## Calculated maximum shift of a host atom, outward shift of the neighbours and maximum atomic spin moment for point defects in crystals that contain molybdenum

In this experiment 10 point defects in crystals that contain molybdenum were calculated with rev-vdW-DF2 in VASP, and their maximum shift of a host atom, outward shift of the neighbours and maximum atomic spin moment are set out below.

| crystal | crystal structure | defect | max. shift of a host atom (Å) | mean outward shift of neighbours (Å) | max. spin moment of an atom (μB) |
|---|---|---|---|---|---|
| MoTeSe | P-6m2 | Mo-on-Se antisite, cell of 24 atoms | 0.086 | -0.086 | 1.395 |
| WMoSe4 | P-6m2 | Mo-on-Se antisite (next to 3 Mo), cell of 24 atoms | 0.062 | -0.061 | 1.513 |
| WMo3Se4S4 | Pm | Mo-on-Se antisite (site 2 of 4), cell of 24 atoms | 0.128 | -0.099 | 1.553 |
| MoSe2 | P6_3/mmc | Mo-on-Se antisite, +3.6% biaxial strain in the (0001) plane, cell of 24 atoms | 0.077 | -0.077 | 1.401 |
| WMo2Se2S4 | P3m1 | Mo-on-Se antisite (next to 3 Mo), cell of 36 atoms | 0.078 | -0.062 | 1.615 |
| WMoTe3Se | P3m1 | Se vacancy, cell of 23 atoms | 0.035 | -0.025 | 0.002 |
| VMoS4 | P-6m2 | Mo vacancy, cell of 23 atoms | 0.039 | 0.006 | 0.620 |
| W3MoSe4S4 | Pmm2 | W-on-S antisite (next to 1 Mo and 2 W), cell of 24 atoms | 0.088 | -0.071 | 1.229 |
| VMoSe2S2 | P-6m2 | V-on-Mo antisite, cell of 24 atoms | 0.049 | -0.049 | 0.653 |
| MoSeS | P-6m2 | Mo-on-S antisite, cell of 24 atoms | 0.077 | -0.056 | 1.660 |

No crystal in the table exceeds the Mo-on-Se antisite in WMo3Se4S4 in maximum shift of a host atom (0.128 Å), and none falls below the Se vacancy in WMoTe3Se (0.035 Å). The maximum shift of a host atom and the outward shift of the neighbours broadly run against each other: crystals whose maximum shift of a host atom is larger mostly have a smaller outward shift of the neighbours. A departure from this is found for the Mo-on-Se antisite in WMo2Se2S4 and the Mo-on-Se antisite in MoSe2. Although the maximum shift of a host atom of the Mo-on-Se antisite in WMo2Se2S4 is larger (0.078 Å versus 0.077 Å), its outward shift of the neighbours is larger (-0.062 Å versus -0.077 Å).